# Computed surface energy and mean nearest-neighbour distance of films that contain aluminium

The table below collects the surface energy and mean nearest-neighbour distance of 15 films that contain aluminium, all of which were calculated at the PBEsol level with GPAW 26.7.0.

| crystal | crystal structure | film | surface energy (J/m²) | mean nearest-neighbour distance (Å) |
|---|---|---|---|---|
| Al2GaInTe3Se(010) | Immm | 8.8 Å | 0.33 | 2.817 |
| TaAl(110) | P4/mmm | 11.9 Å | 2.27 | 2.783 |
| NaAlSi(100) | P4/nmm | 16.4 Å | 0.66 | 2.711 |
| Al12Mo(001) | Im-3 | 11.3 Å | 1.34 | 2.687 |
| AlPt(110) | CsCl type | 10.8 Å | 1.19 | 2.592 |
| AlPd(110) | CsCl type | 4.3 Å | 1.43 | 2.582 |
| LaAl2Pd2(100) | P4/nmm | 4.4 Å | 1.31 | 2.566 |
| AlCuAg(11-20) | P3m1 | 7.0 Å | 1.21 | 2.529 |
| Al3Ru2(101) | I4/mmm | 12.0 Å | 2.75 | 2.514 |
| AlInSe3(11-20) | R3c | 10.0 Å | 0.39 | 2.486 |
| AlGa2As2P(11-20) | P3m1 | 10.0 Å | 0.77 | 2.400 |
| LiAlS2(11-20) | P3m1 | 5.6 Å | 0.36 | 2.274 |
| AlInO3(11-20) | R3m | 6.5 Å | 1.37 | 1.882 |
| TaAlO4(100) | C2/m | 5.8 Å | 0.74 | 1.847 |
| AlBSbN(11-20) | P3m1 | 5.1 Å | 0.58 | 1.757 |

No consistent connection between the mean nearest-neighbour distance and the surface energy emerges from these data.